## Data set of crystals of three elements with bulk modulus, mean nearest-neighbour distance and Poisson's ratio

This table lists 7 crystals of three elements with their bulk modulus, mean nearest-neighbour distance and Poisson's ratio. All values were calculated with PBE in Quantum ESPRESSO 7.5.

| crystal | structure | bulk modulus (GPa) | mean nearest-neighbour distance (Å) | Poisson's ratio |
|---|---|---|---|---|
| ZnCd2Te3 | P3m1 | 38.7 | 2.773 | 0.327 |
| Sc2CdS4 | I-4 | 23.6 | 2.468 | 0.326 |
| Cs3NbO8 | I-42m | 24.1 | 1.930 | 0.323 |
| InAlSb2 | P-4m2 | 42.7 | 2.747 | 0.265 |
| KNbO3 | cubic perovskite | 175.2 | 2.179 | 0.232 |
| NbVIr6 | Fm-3m | 318.7 | 2.742 | 0.227 |
| HfTi2B6 | R-3m | 249.3 | 1.985 | 0.128 |

- Crystals with a higher Poisson's ratio mostly have a lower bulk modulus, though not every pair follows this.
- One exception is ZnCd2Te3: its Poisson's ratio is higher than that of Sc2CdS4 (0.327 against 0.326), yet its bulk modulus is higher, at 38.7 GPa against 23.6 GPa.
- At the top end of the Poisson's ratio range stands ZnCd2Te3 with 0.327. The bottom end is HfTi2B6 with 0.128.